Table of formation energy, mean nearest-neighbour distance, effective electron mass and lattice parameter c for crystals of space group R3

For 11 crystals of space group R3, the formation energy, mean nearest-neighbour distance, effective electron mass and lattice parameter c were calculated with PBEsol using ABINIT, and the results are collected below.

| crystal | formation energy (eV/atom) | mean nearest-neighbour distance (Å) | electron mass (mₑ) | c (Å) |
|---|---|---|---|---|
| Li2HfTeO6 | -2.1724 | 1.96 | 0.82 | 13.812 |
| NaTiSnBiO6 | -2.0223 | 2.05 | 0.71 | 13.884 |
| Na2TaNbO6 | -2.6423 | 2.01 | 0.64 | 13.644 |
| LuYAl2O6 | -3.2012 | 1.99 | 0.45 | 13.725 |
| YScAlInO6 | -2.9574 | 1.99 | 0.45 | 13.781 |
| ScAl2InO6 | -2.8216 | 1.93 | 0.40 | 13.905 |
| ScAlGa2O6 | -2.6187 | 1.92 | 0.37 | 13.518 |
| YAlGaInO6 | -2.5370 | 1.97 | 0.33 | 13.275 |
| HfZn2GeO6 | -2.1462 | 1.93 | 0.31 | 13.744 |
| ScGa2InO6 | -2.2423 | 1.98 | 0.31 | 14.018 |
| Lu2GaInO6 | -2.6338 | 2.06 | 0.30 | 14.488 |

Looking at the effective electron mass, Lu2GaInO6 is at the low end of the table with 0.30 mₑ and Li2HfTeO6 at the high end with 0.82 mₑ. The lattice parameter c and the effective electron mass vary largely independently of each other across the table.

Averaged over the 4 crystals that contain gallium, the effective electron mass is 0.33 mₑ. For the rest it is 0.54 mₑ. NaTiSnBiO6 and ScAl2InO6 have nearly the same lattice parameter c (13.884 Å and 13.905 Å) but clearly different effective electron masses (0.71 mₑ and 0.40 mₑ).